Crystals of space group P4/mmm: elastic constant C11 and Debye temperature

For 13 crystals of space group P4/mmm, the elastic constant C11 and Debye temperature below were calculated with SevenNet-0 in SevenNet.

```
crystal,C11 (GPa),elastic Debye temperature (K)
CdPd,125.6,178
TaNbCo6,281.0,351
TaAlCo2,222.5,270
SrEuSe2,71.4,221
ZnCo2Si,310.6,435
TiSnSO2,316.8,473
Nb2CN,455.3,576
MnIr,388.4,326
HfSnSO2,327.4,373
K2NbVO6,337.4,692
HfNbRu2Mo4,278.2,188
Ba3Zr2NbO9,278.8,486
Cr5Ni4Pt,389.6,399
```

The Debye temperature is highest for K2NbVO6 (692 K) and lowest for CdPd (178 K). The elastic constant C11 tends to be higher where the Debye temperature is higher. Ba3Zr2NbO9 runs against this: its Debye temperature is higher than that of MnIr (486 K against 326 K), but its elastic constant C11 is lower (278.8 GPa against 388.4 GPa).